### Worked example: band gap and Young's modulus of crystals that contain oxygen

In this exercise we work with 10 crystals that contain oxygen, whose band gap and Young's modulus were computed at the PBEsol level in VASP 6.6.1.

```
crystal              band gap (eV)  Young's modulus (GPa)
MoTeO6 (P4mm)                 0.32                  273.9
ReMoO6 (P4mm)                 0.00                  269.4
ZrHf2SnO8 (Pmmm)              2.37                  256.4
SrMg3O4 (Pm-3m)               1.98                  218.0
NbAsO4 (Cmmm)                 0.33                  206.2
PbSbAsO6 (P312)               1.97                  131.6
Ca12SiSn3O4 (Im-3m)           0.00                  117.6
Ca3SnO (Pm-3m)                0.00                  117.5
AlInO2 (I4mm)                 2.29                  101.3
Sn4S7O (R3m)                  0.82                   74.1
```

If the crystals are sorted by Young's modulus, the band gap column does not follow in any clear way.